### Point defects in crystals that contain molybdenum: density of states near the Fermi level and change in volume per atom

For 15 point defects in crystals that contain molybdenum the table gives density of states near the Fermi level and change in volume per atom, each value calculated at the PBEsol level with VASP.

| crystal | crystal structure | defect | DOS within 0.4 eV of the Fermi level (states/eV per atom) | change in volume (%) |
|---|---|---|---|---|
| Ta3Al2Mo3C4 | P3m1 | 16.7% Si | 0.478 | -0.451 |
| TaAl5CuMo | P4/mmm | Ge-doped, cell of 32 atoms | 0.310 | -0.288 |
| HfMo2 | cubic Laves | Re-doped, cell of 24 atoms | 0.564 | -0.152 |
| Ta3W4Mo | Pmm2 | 16.7% Nb | 0.768 | -0.046 |
| GaMo2C | P6_3/mmc | 12.5% B, −0.75% biaxial strain in the (0001) plane | 0.564 | 0.073 |
| NbMo2 | P-3m1 | 25% Ta | 0.564 | 0.126 |
| NbW2Mo | P2/m | 12.5% Hf, +1% biaxial strain in the (001) plane | 0.469 | 0.158 |
| TaWMo2 | Heusler | Hf-doped, cell of 32 atoms | 0.513 | 0.785 |
| InMo6Se8 | R-3 | Br-doped, cell of 30 atoms | 0.493 | 0.845 |
| Ti2Mo2CN | I-4m2 | B-doped, cell of 30 atoms | 0.656 | 1.189 |
| GaMoAs | Fmm2 | 20% Sb, +0.8% biaxial strain in the (110) plane | 0.275 | 1.383 |
| WMoN2 | P3m1 | 11.1% Sb | 0.564 | 1.835 |
| Nb3MoN4 | Pmm2 | 16.7% Sb | 0.353 | 3.886 |
| TaWMoN3 | P3m1 | Cl-doped, cell of 24 atoms | 0.345 | 5.031 |
| MoSi | P2_13 | 25% Bi | 0.604 | 10.907 |

If you run down the column, Ta3W4Mo with 16.7% Nb has the highest density of states near the Fermi level at 0.768 states/eV per atom, and GaMoAs with 20% Sb has the lowest at 0.275 states/eV per atom. Knowing the change in volume per atom of a crystal here doesn't tell you much about its density of states near the Fermi level, since the two aren't related in any obvious way.